Table of maximum atomic spin moment and density of states near the Fermi level for crystals of three elements

I calculated the maximum atomic spin moment and density of states near the Fermi level of 10 crystals of three elements with PBEsol, using Quantum ESPRESSO 7.5, and put the results in the table below.

| crystal | structure | max. spin moment of an atom (μB) | DOS within 0.2 eV of the Fermi level (states/eV per atom) |
|---|---|---|---|
| MnNi6Pt | Fm-3m | 3.4 | 1.139 |
| Fe2CoAu | Pmmm | 2.6 | 0.741 |
| Mn2AuIr | P4/mmm | 3.2 | 1.090 |
| CoNi2Cu | P-6m2 | 1.8 | 1.136 |
| VSO | Pmn2_1 | 0.5 | 0.554 |
| Co8NiRu | P3m1 | 1.7 | 0.948 |
| InFe2Sb | P2_1 | 2.0 | 1.051 |
| Al3CoNi | R3m | 1.2 | 0.920 |
| Co2SiGe | P2_1/m | 0.2 | 0.622 |
| CuGeO3 | R-3 | 0.6 | 0.808 |

As a rough trend, the entries with a larger maximum atomic spin moment also have a higher density of states near the Fermi level. I'd point to Fe2CoAu and Co8NiRu as one exception. The maximum atomic spin moment is 2.6 μB for Fe2CoAu and 1.7 μB for Co8NiRu, while the density of states near the Fermi level is 0.741 states/eV per atom for Fe2CoAu and 0.948 states/eV per atom for Co8NiRu, so the density of states near the Fermi level of Fe2CoAu is lower despite its larger maximum atomic spin moment.